**Crystals that contain sulfur and their minimum direct gap and Debye temperature**

We ran WC calculations in SIESTA 5.4.2 on 11 crystals that contain sulfur, and what you see in the table are the resulting minimum direct gap and Debye temperature.

```
crystal,minimum direct gap (eV),elastic Debye temperature (K)
Mg3SO2 (P-3m1),0.2,719.2
FeRuS4 (P2/m),1.0,639.0
BaS2 (C2/c),1.3,205.5
ZnCu2SiS4 (I-4),1.8,377.6
NaYS2 (R-3m),2.9,365.7
Pb2SeS (R-3m),0.3,222.1
CdS (wurtzite),1.3,214.1
RbYS2 (R-3m),2.8,309.6
KYS2 (R-3m),2.8,348.8
Sn2SeS3 (R-3m),0.6,260.6
PtTeS (F-43m),0.8,187.2
```

So here the Debye temperature doesn't follow the minimum direct gap in any obvious way. For minimum direct gap, the two ends are NaYS2 at 2.9 eV and Mg3SO2 at 0.2 eV. For the minimum direct gap, the 3 crystals that contain yttrium give a mean of 2.8 eV, and all the others a mean of 0.9 eV.